This table holds calculated values, not measured ones: the mean nearest-neighbour distance, shear modulus, Debye temperature and density of 13 crystals that contain sodium, obtained with SevenNet-0+D3(BJ) in SevenNet 0.13.0.

```
crystal              mean nearest-neighbour distance (Å)  shear modulus (GPa)  elastic Debye temperature (K)  density (g/cm³)
RbK3Na4Te4 (P-43m)                                3.3384                    3                          103.9            2.874
Na3AlGeSe (Ima2)                                  2.7303                    9                          200.7            2.828
NaMgHI2 (P2/m)                                    2.5936                   13                          201.8            4.109
NaYSO (Pmm2)                                      2.3407                    9                          213.7            2.950
Na2Sr6BiSbO12 (R-3)                               2.2177                   49                          400.5            5.495
NaScTi2O6 (Fm-3m)                                 2.0666                   95                          737.9            3.877
NaLiMn2O4 (Pmm2)                                  2.0238                   38                          466.7            4.097
NaNbO3 (R3c)                                      2.0036                   44                          454.8            4.449
NaLiTa2O6 (R3)                                    1.9875                   70                          462.3            7.125
K3NaSe2O8 (P-3m1)                                 1.9364                   19                          319.2            3.128
NaLi3Ta2Nb2O12 (Cm)                               1.9124                   16                          259.1            4.389
K3NaS2O8 (P-3m1)                                  1.8095                   21                          377.3            2.698
Na2AsPH8O10 (Pm)                                  1.2888                   16                          396.2            2.428
```

The Debye temperature ranges from 103.9 K for RbK3Na4Te4 to 737.9 K for NaScTi2O6. As a tendency, the Debye temperature and the shear modulus rise together in this table. Compare NaLiMn2O4 with Na2Sr6BiSbO12. Although NaLiMn2O4 has the higher Debye temperature, 466.7 K against 400.5 K, its shear modulus of 38 GPa is lower than that of Na2Sr6BiSbO12, 49 GPa. Of the crystals in the table, 10 contain oxygen. Their mean Debye temperature is 408.8 K, while the others average 168.8 K.

Not all of these crystals are known to be makeable, and calculations of this kind cannot settle that. Some exist only on paper.